Calculations with PBEsol in VASP have now been completed for 9 crystals that contain tin, and the table presents the resulting band gap, formation energy, effective electron mass and volume per atom.

| crystal | band gap (eV) | formation energy (eV/atom) | electron mass (mₑ) | volume per atom (Å³) |
|---|---|---|---|---|
| Ba3GeSnB6O16 (P1) | 3.39 | −2.5320 | 0.758 | 12.17 |
| TiSiSn2O8 (I-4m2) | 2.14 | −2.1968 | 0.432 | 11.37 |
| Li8TiSnO8 (Amm2) | 3.40 | −2.1962 | 0.740 | 10.20 |
| K2SiSnCO7 (P2_1/m) | 3.29 | −2.0610 | 0.667 | 15.51 |
| SnSiO4 (P4_122) | 2.63 | −2.0150 | 0.549 | 22.17 |
| WSnO5 (C2) | 2.30 | −1.9177 | 1.205 | 11.93 |
| Cs2SnPbBr3Cl3 (Pmmm) | 0.83 | −1.4364 | 0.148 | 37.05 |
| TiSnN2 (Ima2) | 0.98 | −0.7656 | 0.500 | 14.81 |
| Sn2SeS3 (C2) | 1.50 | −0.3031 | 0.259 | 28.33 |

Among all entries, the band gap is largest for Li8TiSnO8, with 3.40 eV, and smallest for Cs2SnPbBr3Cl3, with 0.83 eV. A larger effective electron mass is, for the most part, accompanied by a larger band gap.

WSnO5 and Li8TiSnO8 form an exception: the larger effective electron mass belongs to WSnO5 (1.205 mₑ, compared with 0.740 mₑ), whereas its band gap (2.30 eV) is smaller than that of Li8TiSnO8 (3.40 eV). Taking separately the 6 crystals that contain oxygen, one obtains a mean band gap of 2.86 eV. The other crystals give a mean of 1.10 eV.

As a rule, PBEsol yields band gaps that are smaller than measured ones.